For 10 films that contain oxygen, we calculated ionisation energy, minimum direct gap and electron affinity with PBEsol in VASP. The results are in the table. Before the calculations, the structures were relaxed with LDA.

| crystal | crystal structure | film | ionisation energy (eV) | minimum direct gap (eV) | electron affinity (eV) |
|---|---|---|---|---|---|
| Hf3Sn2O10(100) | – | 9 Å, Sn at the surface | 5.4 | 0.779 | 4.893 |
| TiO2(110) | rutile | 9.6 Å | 7.4 | 1.445 | 5.972 |
| NbAlO4(010) | Cmmm | 9.7 Å | 7.1 | 1.457 | 5.600 |
| Hf3Ti2O10(100) | – | 9 Å, Ti at the surface | 5.8 | 1.534 | 4.278 |
| ZrSi3O8(100) | Cmmm | 8.9 Å | 6.7 | 1.979 | 4.765 |
| LaYSc2O6(010) | Cm | 6.8 Å | 4.4 | 2.799 | 1.673 |
| Zr2Hf3O10(100) | – | 9 Å, Zr at the surface | 5.0 | 3.027 | 1.956 |
| ZrO2(110) | I4_1/amd | 7.0 Å | 5.8 | 3.334 | 2.501 |
| LaTaO4(001) | P2_1/c | 11.4 Å | 5.6 | 3.910 | 1.762 |
| LiNbO3(0001) | R-3 | 18.5 Å | 6.6 | 3.920 | 2.729 |

In most cases, the crystal with the larger minimum direct gap has the smaller electron affinity. LiNbO3(0001) and LaYSc2O6(010) break the trend. With 3.920 eV, the minimum direct gap of LiNbO3(0001) is larger than the 2.799 eV of LaYSc2O6(010). The electron affinity of LiNbO3(0001) is larger, though: 2.729 eV against 1.673 eV. Across the table, the minimum direct gap ranges from 0.779 eV for Hf3Sn2O10(100) to 3.920 eV for LiNbO3(0001).